## Crystals of space group P-3m1: formation energies

We calculated formation energies for 10 crystals of space group P-3m1 with r2SCAN, using GPAW 26.7.0. The table gives the results. Mean atomic masses follow from the chemical formulas and are not results of the calculations. Calculations of this kind do not show whether all of these crystals can be made, and some exist only on paper.

```
crystal     mean atomic mass (u)  formation energy (eV/atom)
Cs3P2Br9                      84                     -1.2569
Cu5AgSn6                      95                      0.0235
Nb6CN2                        66                     -0.8394
Al3NiRh2                      58                     -0.9375
HfTa2N3                       97                     -1.2667
Sc3C2F                        30                     -1.2156
ZrAlWC                        79                     -0.4101
Sc9InSn2B3                    53                     -0.6531
ZnGa2Pt                      100                     -0.3682
Hf3Nb2MoN6                    75                     -1.3751
```

The formation energy is highest for Cu5AgSn6, at 0.0235 eV/atom, and lowest for Hf3Nb2MoN6, at -1.3751 eV/atom. The mean atomic mass and the formation energy show no clear relation in this table. The 3 crystals that contain nitrogen have a mean formation energy of -1.1604 eV/atom, the others one of -0.6883 eV/atom.